**Calculated distance to the site's neighbours and substitution energy of tin-doped crystals**

Here are 10 tin-doped crystals with their distance to the site's neighbours and substitution energy, all calculated with LDA in GPAW.

```
crystal     crystal structure                                                               defect  mean distance to neighbours (Å)  substitution energy (eV)
Li5InTl                   R3m                                           Sn-doped, cell of 28 atoms                            2.970                     -0.57
Y2Ti2SiGe                P4mm                                           Sn-doped, cell of 24 atoms                            2.925                      0.62
MgZn2S3                  P3m1   Sn-doped, +1% biaxial strain in the (0001) plane, cell of 24 atoms                            2.697                      2.03
AlGaIn4As6               P3m1                                           Sn-doped, cell of 36 atoms                            2.614                      0.72
Si3As4                  P-43m                                           Sn-doped, cell of 28 atoms                            2.576                      0.89
Al4AsP3                  Amm2                                           Sn-doped, cell of 32 atoms                            2.545                      1.83
SiGe                     P3m1                                           Sn-doped, cell of 36 atoms                            2.526                      0.40
GaP                       R3m  Sn-doped, +1.6% biaxial strain in the (111) plane, cell of 32 atoms                            2.525                      1.41
Si6Ge5C                    Cm                                           Sn-doped, cell of 36 atoms                            2.521                      0.48
Si7Ge                   P-43m                                           Sn-doped, cell of 32 atoms                            2.517                      0.47
```

Here the distance to the site's neighbours and the substitution energy seem unrelated, at least in any way the table makes clear. The substitution energy ranges from -0.57 eV for Sn-doped Li5InTl up to 2.03 eV for Sn-doped MgZn2S3.

The defects are neutral, and their energies refer to atoms exchanged with the pure elements.